Crystals of two elements: Fermi velocity and density of states near the Fermi level

Calculated values of the Fermi velocity and density of states near the Fermi level for 16 crystals of two elements are collected in the table. The calculations used r2SCAN in VASP. The crystal structures were relaxed beforehand with PBE, a different method from the one used for these values. One column is not a calculated result: the mean atomic mass, which is fixed by the formula.

| crystal | structure | mean Fermi velocity (×10⁵ m/s) | mean atomic mass (u) | DOS within 0.2 eV of the Fermi level (states/eV per atom) |
|---|---|---|---|---|
| AlCu | Pmmn | 8.9 | 45 | 0.2 |
| BeAu2 | I4/mmm | 11.6 | 134 | 0.2 |
| Ca2N | R-3m | 5.1 | 31 | 0.3 |
| VB | Cmcm | 4.0 | 31 | 0.3 |
| TaC | rock salt | 9.9 | 96 | 0.3 |
| In2Ag | I4/mmm | 12.0 | 113 | 0.4 |
| GaNi | CsCl type | 7.4 | 64 | 0.4 |
| PtBi | NiAs type | 9.2 | 202 | 0.5 |
| NiCu3 | R-3m | 5.6 | 62 | 0.5 |
| TaAl | R-3m | 5.0 | 104 | 0.6 |
| AgMo3 | Cmmm | 5.9 | 99 | 0.6 |
| Co3Pd | P-6m2 | 3.6 | 71 | 0.8 |
| Co2Ir | CdI2 type | 3.8 | 103 | 1.0 |
| TiPt | R-3m | 3.4 | 121 | 1.3 |
| TaNb | R-3m | 4.8 | 137 | 1.3 |
| Pd2Pt | CdI2 type | 3.0 | 136 | 1.9 |

On the whole, the density of states near the Fermi level is lower where the Fermi velocity is higher. Compare AgMo3 with VB. The Fermi velocity of AgMo3 is higher (5.9 ×10⁵ m/s against 4.0 ×10⁵ m/s), while its density of states near the Fermi level is higher (0.6 states/eV per atom against 0.3 states/eV per atom). Looking at the Fermi velocity column, the highest value belongs to In2Ag (12.0 ×10⁵ m/s) and the lowest to Pd2Pt (3.0 ×10⁵ m/s).